The table below lists the bulk modulus, Poisson's ratio, mean nearest-neighbour distance and maximum zone-centre phonon frequency without LO shift of 12 crystals of space group C2/m, all calculated with SevenNet-0 in SevenNet.

| crystal | bulk modulus (GPa) | Poisson's ratio | mean nearest-neighbour distance (Å) | max. phonon at Γ, no LO shift (cm⁻¹) |
|---|---|---|---|---|
| Al3InO6 | 138.6 | 0.2730 | 1.8449 | 829.1 |
| MgHfO3 | 102.1 | 0.3440 | 1.9711 | 772.1 |
| CoW7 | 301.7 | 0.4463 | 2.6618 | 199.8 |
| Sc6AlInN8 | 204.7 | 0.2686 | 2.1886 | 613.0 |
| Ti2SiGeO8 | 210.7 | 0.2599 | 1.8564 | 787.0 |
| HfGeO4 | 142.5 | 0.3695 | 1.8538 | 893.7 |
| Rb2CuAuO2 | 20.3 | 0.2980 | 2.2066 | 589.2 |
| In4SiO8 | 101.3 | 0.3070 | 1.9873 | 882.2 |
| HfTi2WO8 | 193.1 | 0.3622 | 2.0026 | 677.3 |
| ZrNbSi4 | 145.1 | 0.3460 | 2.5481 | 382.0 |
| Sr2ZrHfO6 | 156.5 | 0.2764 | 2.1803 | 774.4 |
| InSbOF5 | 23.1 | 0.3207 | 1.9996 | 649.7 |

Of the crystals listed, CoW7 has the highest bulk modulus, at 301.7 GPa, whilst Rb2CuAuO2 has the lowest, at 20.3 GPa. In this table there is no clear relation between mean nearest-neighbour distance and bulk modulus.

Sc6AlInN8 and Rb2CuAuO2 have almost the same mean nearest-neighbour distance (2.1886 Å and 2.2066 Å), yet their values of bulk modulus differ clearly: 204.7 GPa against 20.3 GPa. Splitting the table, the 9 crystals that contain oxygen average 120.9 GPa in bulk modulus, and the rest average 217.2 GPa.